Calculated volume per atom and net spin moment per atom of crystals that contain gadolinium

The volume per atom and net spin moment per atom were calculated for 6 crystals that contain gadolinium. The method is PBEsol+U. The program is the unnamed code.

| crystal | structure | volume per atom (Å³) | net moment per atom (μB) |
|---|---|---|---|
| GdRu3 | Cu3Au type | 16.1 | 1.580 |
| GdPt3 | Cu3Au type | 17.1 | 1.756 |
| GdIr3 | Cu3Au type | 16.3 | 1.740 |
| GdZnHgPt | F-43m | 19.4 | 1.809 |
| GdMgHgPt | F-43m | 20.5 | 1.819 |
| GdAgHgPt | F-43m | 20.0 | 1.813 |

The net spin moment per atom is largest for GdMgHgPt (1.819 μB) and smallest for GdRu3 (1.580 μB). The net spin moment per atom follows the volume per atom without exception. Both give the same order of the crystals.